## Formation energy and density of crystals of three elements from calculation

The formation energy and density in this table belong to 10 crystals of three elements and result from calculations with PBE in VASP 6.6.1. The mean atomic mass is not a result of the calculations. It follows directly from the formula.

```
crystal            formation energy (eV/atom)  mean atomic mass (u)  density (g/cm³)
CaZnO2 (Cm)                           -2.1033                    34              3.9
Cu4SnP4 (P-43m)                        0.1049                    55              4.9
Si4GeC3 (P3m1)                         0.0486                    28              3.4
Ag3Au3Sn2 (Pm)                        -0.0668                   144             12.2
Ba3SbN (P6_3/mmc)                     -0.8172                   110              5.3
BiSbTe3 (Immm)                        -0.0309                   143              7.1
SrNi2Sb2 (P-4m2)                      -0.1665                    90              6.7
ZnPbSe2 (R-3m)                        -0.4500                   108              7.4
Ta6HgSn (Pm-3)                         0.1341                   176             15.6
ZrCr3N4 (R-3m)                        -0.6887                    38              6.4
```

In general, a higher density goes with a higher mean atomic mass in this table. The tendency breaks for SrNi2Sb2 and Ba3SbN. With 6.7 g/cm³ against 5.3 g/cm³, the density of SrNi2Sb2 is higher, yet its mean atomic mass (90 u) is lower than that of Ba3SbN (110 u). Although the atoms of Ba3SbN are heavier, it is the less dense of the two, because they take up more room: 34.4 Å³ per atom against 22.4 Å³ for SrNi2Sb2. If you average the density over the 3 crystals that contain tin, you get 10.9 g/cm³. For the remaining crystals you get 5.7 g/cm³.